Formation energy and density of crystals that contain sulfur

We calculated the formation energy and density of 15 crystals that contain sulfur with PET-OMAD-S, using UPET. The table collects the results.

| crystal | formation energy (eV/atom) | density (g/cm³) |
|---|---|---|
| Zn2Hg2Te3S (Pm) | −0.2566 | 6.82 |
| Li2TlCuS2 (P-6m2) | −0.3001 | 5.33 |
| Ge3SnS4 (Cmmm) | −0.3104 | 4.79 |
| ZnGa4As4S (R3m) | −0.3937 | 5.08 |
| Sn2SeS (P4/mmm) | −0.4414 | 5.78 |
| Cd4TeS3 (R-3m) | −0.4492 | 6.54 |
| MgSnPb4S6 (P2/m) | −0.6652 | 6.71 |
| ZnCd3S4 (Cm) | −0.6662 | 4.73 |
| MgPb4Se2S3 (Cm) | −0.6865 | 7.30 |
| NbMoS4 (Cmmm) | −0.7664 | 4.69 |
| ZrTi2PbS6 (P4/mmm) | −0.8604 | 5.00 |
| Zn2BeS3 (P3m1) | −0.8842 | 3.73 |
| Ba2SbAsS6 (Fm-3m) | −0.9017 | 4.59 |
| MgBeCdS3 (P3m1) | −0.9471 | 3.30 |
| Mg3PbS4 (R3m) | −1.1152 | 3.39 |

The formation energy ranges from −1.1152 eV/atom for Mg3PbS4 up to −0.2566 eV/atom for Zn2Hg2Te3S. Crystals with a higher formation energy mostly have a higher density too. Ge3SnS4 and MgPb4Se2S3 go against this. Ge3SnS4 has the higher formation energy, −0.3104 eV/atom to −0.6865 eV/atom, while its density of 4.79 g/cm³ is lower than the 7.30 g/cm³ of MgPb4Se2S3. Another pair that does not fit is Li2TlCuS2 and MgSnPb4S6. With −0.3001 eV/atom against −0.6652 eV/atom, Li2TlCuS2 has the higher formation energy. Its density, however, is lower: 5.33 g/cm³ for Li2TlCuS2 against 6.71 g/cm³ for MgSnPb4S6.